For 10 films that contain caesium I ran PBE0@PBE calculations in GPAW 26.7.0. The table gives the resulting ionisation energy and band gap. The structures were relaxed beforehand with r2SCAN.

```json
[
  {"crystal": "CsClO4(001)", "crystal structure": "F-43m", "film": "16.2 Å", "ionisation energy (eV)": 8.8, "band gap (eV)": 8.083},
  {"crystal": "Cs3AlF6(110)", "crystal structure": "Fm-3m", "film": "9.8 Å", "ionisation energy (eV)": 8.8, "band gap (eV)": 7.581},
  {"crystal": "Cs2PtF6(110)", "crystal structure": "Fm-3m", "film": "9.5 Å", "ionisation energy (eV)": 8.5, "band gap (eV)": 5.381},
  {"crystal": "Cs2SnBr6(111)", "crystal structure": "Fm-3m", "film": "12.5 Å", "ionisation energy (eV)": 7.5, "band gap (eV)": 3.467},
  {"crystal": "CsBaI3(010)", "crystal structure": "Pnma", "film": "5.2 Å", "ionisation energy (eV)": 7.5, "band gap (eV)": 5.750},
  {"crystal": "CsCdBr3(10-10)", "crystal structure": "P6_3/mmc", "film": "19.8 Å", "ionisation energy (eV)": 7.0, "band gap (eV)": 4.879},
  {"crystal": "Cs2TeCl6(111)", "crystal structure": "Fm-3m", "film": "18.1 Å", "ionisation energy (eV)": 6.9, "band gap (eV)": 4.204},
  {"crystal": "CsCSN(100)", "crystal structure": "Pnma", "film": "11.9 Å", "ionisation energy (eV)": 6.6, "band gap (eV)": 5.871},
  {"crystal": "Cs2O(11-20)", "crystal structure": "R-3m", "film": "6.2 Å", "ionisation energy (eV)": 3.8, "band gap (eV)": 2.737},
  {"crystal": "Cs2PtC2(11-20)", "crystal structure": "P-3m1", "film": "8.6 Å", "ionisation energy (eV)": 3.2, "band gap (eV)": 2.072}
]
```

Crystals with a larger band gap mostly have a higher ionisation energy too. One exception: CsCSN(100) has a larger band gap than Cs2SnBr6(111), 5.871 eV against 3.467 eV, but its ionisation energy is lower, 6.6 eV against 7.5 eV. The band gap is largest for CsClO4(001), with 8.083 eV, and smallest for Cs2PtC2(11-20), with 2.072 eV.